# Table: elastic constant C44, transverse speed of sound and band gap of crystals that contain scandium

Here are elastic constant C44, transverse speed of sound and band gap for 12 crystals that contain scandium. None of these are measured. They were calculated with PBEsol in the unnamed plane-wave code. Band gaps calculated with PBEsol are usually smaller than measured ones. These calculations do not show whether all of these crystals can be made. Some exist only on paper.

```
crystal       structure  C44 (GPa)  transverse speed of sound (km/s)  band gap (eV)
Y2Sc5InN8        P4/mmm     138.05                             5.035            0.2
Y3Sc2InN6          P3m1     107.86                             4.450            0.4
Sr2ScNbO6         Fm-3m      82.62                             4.324            2.8
NaScNCl             R3m      30.42                             3.804            3.4
Sc3S2              R-3m      51.66                             3.701            0.0
ScHfTaO6         P4_2nm      96.47                             3.600            3.5
LaSc2GaO6            R3      66.57                             3.565            4.4
ScIn5N6            P31m      47.21                             2.811            0.7
ScIrSi3            I4mm      41.29                             2.514            0.0
ScInCdO4            R3m      26.26                             2.495            1.3
ScAuGe     half-Heusler      60.84                             2.258            0.3
Sc2CuAgS4           I-4       9.66                             1.588            1.3
```

As a rule, a higher transverse speed of sound comes with a higher elastic constant C44. The rule is not strict. The tendency does not hold for NaScNCl and ScAuGe. The transverse speed of sound is 3.804 km/s for NaScNCl and 2.258 km/s for ScAuGe. The elastic constant C44 is 30.42 GPa for NaScNCl and 60.84 GPa for ScAuGe, so lower for NaScNCl.

Compare also Sc3S2 with LaSc2GaO6. The transverse speed of sound is higher for Sc3S2 (3.701 km/s) than for LaSc2GaO6 (3.565 km/s). The elastic constant C44 of Sc3S2 (51.66 GPa) is nevertheless lower than that of LaSc2GaO6 (66.57 GPa). 4 crystals here contain nitrogen. Their mean transverse speed of sound is 4.025 km/s. For the others, it is 3.006 km/s.